Densities of crystals of space group P6/mmm that contain bismuth

Table of densities, calculated with PBE in VASP 6.6.1, covering 17 crystals of space group P6/mmm that contain bismuth. The mean atomic mass is not a calculated result but follows from the formula.

| crystal | density (g/cm³) | mean atomic mass (u) |
|---|---|---|
| Bi6Te | 9.56 | 197.35 |
| Bi2TeO3 | 8.89 | 98.93 |
| BeBi2 | 8.56 | 142.32 |
| BiSb3O2 | 8.07 | 101.04 |
| BiO | 8.04 | 112.49 |
| BiSb4O | 8.00 | 118.67 |
| BiN | 7.64 | 111.49 |
| SnBiO2 | 6.94 | 89.92 |
| GaBiSe4 | 6.70 | 99.10 |
| NaTi3Bi2 | 6.63 | 97.43 |
| Ti4Bi2Te | 6.56 | 105.29 |
| Mg2BiN3 | 6.48 | 49.94 |
| Be3Bi2 | 6.35 | 89.00 |
| BiO4 | 6.26 | 54.60 |
| Na2Bi | 4.98 | 84.99 |
| Al3BiO | 4.49 | 61.19 |
| K3Zn2Bi | 3.26 | 76.17 |

- Most crystals with a higher density have a higher mean atomic mass too, but the trend is not strict.
- Against the trend, Bi2TeO3 has a mean atomic mass of 98.93 u, lower than the 118.67 u of BiSb4O, even though its density of 8.89 g/cm³ is higher than the 8.00 g/cm³ of BiSb4O.
- Why BiSb4O is less dense than Bi2TeO3 despite its heavier atoms: each atom takes up more space (24.6 Å³ against 18.5 Å³). Since density is mass over volume per atom, that accounts for it.